# Computed band gap, volume per atom and shear modulus of crystals that contain strontium

We calculate the band gap, volume per atom and shear modulus of 7 crystals that contain strontium with r2SCAN, using VASP, and collect the results below.

```
crystal                    band gap (eV)  volume per atom (Å³)  shear modulus (GPa)
SrB6 (Pm-3m)                         0.0                 10.52                119.5
Sr3PbO (Pm-3m)                       0.0                 27.80                 38.6
Sr2InSbO6 (P4/mmm)                   0.6                 13.73                 76.9
Sr2LuFeO6 (Fm-3m)                    0.7                 12.69                 84.3
K5SrCaP3 (I-4m2)                     0.9                 32.44                 14.4
SrZrO3 (cubic perovskite)            3.9                 14.30                 98.0
BaSrCl4 (P4/mmm)                     5.7                 30.74                 13.9
```

In general, where the shear modulus is higher, the volume per atom is smaller. The trend fails for K5SrCaP3 against BaSrCl4: K5SrCaP3 leads in shear modulus (14.4 GPa against 13.9 GPa), but its volume per atom is larger (32.44 Å³ against 30.74 Å³).